For 14 crystals that contain germanium, formation energy and mean nearest-neighbour distance were calculated with PBEsol using SIESTA 5.4.2. The results are listed below. Unlike the other columns, mean atomic mass follows from the formula alone.

| crystal | structure | formation energy (eV/atom) | mean atomic mass (u) | mean nearest-neighbour distance (Å) |
|---|---|---|---|---|
| Ge3SnPb4 | Pmm2 | 0.24 | 145.67 | 2.7462 |
| Ge3Sn5Pb2 | Cm | 0.12 | 122.58 | 2.6738 |
| GeBi2Se4 | I-4m2 | -0.23 | 115.21 | 2.8384 |
| GeSb | CsCl type | 0.26 | 97.19 | 3.0975 |
| Si3Ge4Sn8Pb | P3m1 | 0.17 | 95.73 | 2.6072 |
| LaPd2Ge3 | P6/mmm | -0.63 | 94.94 | 2.7472 |
| LiTlGe | P6_3mc | -0.06 | 94.65 | 2.7970 |
| SiGeSn2 | P3m1 | 0.18 | 84.53 | 2.5905 |
| Ge7Sn | P3m1 | 0.04 | 78.39 | 2.4978 |
| ZnCdCu4Ge2Se8 | Amm2 | -0.24 | 75.56 | 2.4115 |
| Ni3Ge | Cu3Au type | -0.31 | 62.18 | 2.4913 |
| Mg2SiGeP4 | I-4 | -0.33 | 34.15 | 2.3447 |
| MgGeO3 | C2/m | -2.16 | 28.99 | 1.8231 |
| Si4GeC3 | P-43m | 0.21 | 27.63 | 2.0002 |

Crystals with a larger mean nearest-neighbour distance mostly have a higher mean atomic mass as well. GeSb and Ge3SnPb4 do not fit this pattern. Mean nearest-neighbour distance is larger for GeSb (3.0975 Å against 2.7462 Å), while its mean atomic mass is lower (97.19 u against 145.67 u). GeSb has the largest mean nearest-neighbour distance, 3.0975 Å, and MgGeO3 the smallest, 1.8231 Å.

Whether each of these crystals can actually be made is not settled by calculations of this kind. Some of them exist only on paper.